# Computed values for crystals of space group P-6m2: density of states near the Fermi level and net spin moment per atom

Using the unnamed code with r2SCAN, the density of states near the Fermi level and net spin moment per atom were calculated for 17 crystals of space group P-6m2, and the results are gathered in the table. The structures used here come from a prior relaxation with PBE.

```
crystal      DOS within 0.2 eV of the Fermi level (states/eV per atom)  net moment per atom (μB)
Co4GeSn                                                           1.52                     0.749
TiCo4Ge                                                           1.20                     0.596
Co4PtGe                                                           0.99                     1.180
Mn6SnBi                                                           0.91                     2.278
Co3Ge2                                                            0.88                     0.618
Ru4SiGe                                                           0.86                     0.439
Mn3Fe3Sn2                                                         0.82                     2.097
Co3Cu5                                                            0.72                     0.706
Cr3Fe3Ge2                                                         0.64                     0.857
Sc2Co2N3Cl3                                                       0.57                     0.483
Ca3TiAs2C                                                         0.51                     0.177
Sc2Ni2I3N3                                                        0.29                     0.327
Sc2Fe2N3Cl3                                                       0.23                     0.756
La2Mn2N3Cl3                                                       0.16                     0.759
Sc2Mn2N3Cl3                                                       0.14                     0.709
Y2Mn2N3Cl3                                                        0.13                     0.733
Mn2In2N3Cl3                                                       0.13                     0.703
```

For these crystals, the density of states near the Fermi level and the net spin moment per atom appear to vary independently of each other.